# Formation energy, elastic constant C33, elastic constant C11 and mean nearest-neighbour distance of crystals that contain indium

For 14 crystals that contain indium, we calculated the formation energy, elastic constant C33, elastic constant C11 and mean nearest-neighbour distance. The calculations used MACE-MPA-0 and were carried out in MACE.

| crystal | structure | formation energy (eV/atom) | C33 (GPa) | C11 (GPa) | mean nearest-neighbour distance (Å) |
|---|---|---|---|---|---|
| Mg2Ga3InO8 | R-3m | -2.20 | 288 | 259 | 2.0228 |
| InCo3CuAg | P3m1 | 0.36 | 251 | 237 | 2.5712 |
| InCuPt2 | P4/mmm | -0.37 | 196 | 231 | 2.7895 |
| Mg2In2O5 | P6_3/mmc | -2.12 | 186 | 192 | 2.0457 |
| Ga4InP5 | R3m | -0.37 | 144 | 131 | 2.4004 |
| Zr6InCoSb | P-62m | -0.43 | 125 | 175 | 2.8208 |
| Al2GaIn4As7 | R3m | -0.30 | 106 | 95 | 2.5565 |
| In4AuPt | R-3m | -0.38 | 103 | 97 | 2.8050 |
| GaIn5SbAs5 | P3m1 | -0.23 | 92 | 85 | 2.6494 |
| In8Sb3As3P2 | P3m1 | -0.17 | 91 | 74 | 2.6873 |
| Ga3In2Sb5 | R3m | -0.13 | 88 | 79 | 2.7313 |
| Al5In2 | R-3m | 0.14 | 81 | 61 | 2.8779 |
| InSn3 | I-42d | 0.03 | 72 | 56 | 3.0628 |
| In3Te2S | I4/mmm | -0.32 | 58 | 57 | 2.9289 |

Crystals with a higher elastic constant C33 tend to have a higher elastic constant C11 as well. Ga4InP5 and Zr6InCoSb go against this tendency. Ga4InP5 has the higher elastic constant C33, 144 GPa against 125 GPa. Yet its elastic constant C11 is lower, 131 GPa against 175 GPa. The elastic constant C33 is highest for Mg2Ga3InO8 (288 GPa) and lowest for In3Te2S (58 GPa).